## Crystals of space group P3m1: minimum direct gap and density

For 7 crystals of space group P3m1, the following table gives the minimum direct gap and density as calculated with revTPSS in VASP 6.6.1.

<table>
<tr><th>crystal</th><th>minimum direct gap (eV)</th><th>density (g/cm³)</th></tr>
<tr><td>Ga2AsP</td><td>0.963</td><td>4.728</td></tr>
<tr><td>Sc3GaIn4N8</td><td>0.701</td><td>5.421</td></tr>
<tr><td>Al2AsP</td><td>2.151</td><td>3.052</td></tr>
<tr><td>CdPbTeSe</td><td>1.260</td><td>5.971</td></tr>
<tr><td>MgCdTe2</td><td>1.527</td><td>4.697</td></tr>
<tr><td>MgZnSe2</td><td>1.869</td><td>4.191</td></tr>
<tr><td>In2AsP</td><td>0.216</td><td>5.121</td></tr>
</table>

As a rule of thumb, the density tends to be lower where the minimum direct gap is larger. There are exceptions. Not all crystals follow this pattern. The minimum direct gap is larger for CdPbTeSe (1.260 eV) than for In2AsP (0.216 eV), whereas the density of CdPbTeSe (5.971 g/cm³) is higher than that of In2AsP (5.121 g/cm³). Of all the crystals in the table, CdPbTeSe has the highest density at 5.971 g/cm³, while Al2AsP has the lowest density at 3.052 g/cm³.